Computed band gap, electron affinity and ionisation energy of films that contain selenium

Here 8 films that contain selenium appear with their band gap, electron affinity and ionisation energy, each computed with PBEsol+D3 using GPAW. We take the crystal structures from an earlier relaxation with r2SCAN.

| crystal | crystal structure | film | band gap (eV) | electron affinity (eV) | ionisation energy (eV) |
|---|---|---|---|---|---|
| NaInSe2(11-20) | R-3m | 9.9 Å | 0.976 | 3.97 | 4.95 |
| ZnHgTeSe(11-20) | R3m | 8.6 Å | 1.128 | 4.14 | 5.27 |
| Mg5Te3Se2(100) | C2/m | 4.6 Å | 1.425 | 3.95 | 5.38 |
| MgCd2Te2Se(11-20) | P3m1 | 6.7 Å | 1.820 | 3.69 | 5.51 |
| BeCd4Te3Se2(010) | Cm | 6.5 Å | 1.689 | 3.83 | 5.52 |
| Cd5SeS4(100) | Imm2 | 8.3 Å | 1.604 | 4.41 | 6.01 |
| GaAgSe2(110) | I-42d | 4.2 Å | 2.270 | 3.78 | 6.05 |
| MgSe(11-20) | wurtzite | 4.2 Å | 3.133 | 3.27 | 6.41 |

Cd5SeS4(100) has the largest electron affinity in the table, 4.41 eV, and MgSe(11-20) the smallest, 3.27 eV. The table shows a tendency for the electron affinity to decrease as the band gap increases. Cd5SeS4(100) breaks the pattern relative to NaInSe2(11-20). Its band gap is larger (1.604 eV against 0.976 eV), and still its electron affinity is larger (4.41 eV against 3.97 eV). Crystals that contain magnesium (3 of them) reach a mean electron affinity of 3.64 eV, against 4.03 eV for the rest.